## Defect formation energy and gap between filled and empty levels for a set of point defects in crystals that contain sulfur

Listed are 9 point defects in crystals that contain sulfur and their defect formation energy and gap between filled and empty levels. The calculations used PBEsol and were carried out in Quantum ESPRESSO.

<table>
<tr><th>crystal</th><th>crystal structure</th><th>defect</th><th>defect formation energy (eV)</th><th>gap between filled and empty levels (eV)</th></tr>
<tr><td>Zn2CdSeS2</td><td>Imm2</td><td>Zn-on-Cd antisite, cell of 30 atoms</td><td>−0.31</td><td>1.19</td></tr>
<tr><td>Cd4Te2SeS</td><td>Pmm2</td><td>S vacancy, cell of 31 atoms</td><td>2.56</td><td>1.07</td></tr>
<tr><td>SiS2</td><td>I-42d</td><td>S-on-Si antisite, cell of 24 atoms</td><td>5.06</td><td>0.89</td></tr>
<tr><td>InTlS2</td><td>R-3m</td><td>S vacancy, cell of 27 atoms</td><td>2.39</td><td>0.41</td></tr>
<tr><td>Cd2TeS</td><td>R3m</td><td>Te-on-S antisite (site 1 of 2), cell of 32 atoms</td><td>0.49</td><td>0.03</td></tr>
<tr><td>Ga4SeS3</td><td>Pm</td><td>Ga vacancy (site 4 of 4), cell of 31 atoms</td><td>2.78</td><td>0.00</td></tr>
<tr><td>Zn2SeS</td><td>P-4m2</td><td>Cu interstitial, cell of 33 atoms</td><td>2.76</td><td>0.00</td></tr>
<tr><td>CdS</td><td>zinc blende</td><td>H interstitial, cell of 33 atoms</td><td>1.62</td><td>0.00</td></tr>
<tr><td>BaS3</td><td>P-42_1m</td><td>Ba vacancy, cell of 31 atoms</td><td>1.59</td><td>0.00</td></tr>
</table>

Knowing the defect formation energy of a crystal here says little about its gap between filled and empty levels. Each defect is neutral, and its energy assumes that atoms are exchanged with the pure elements.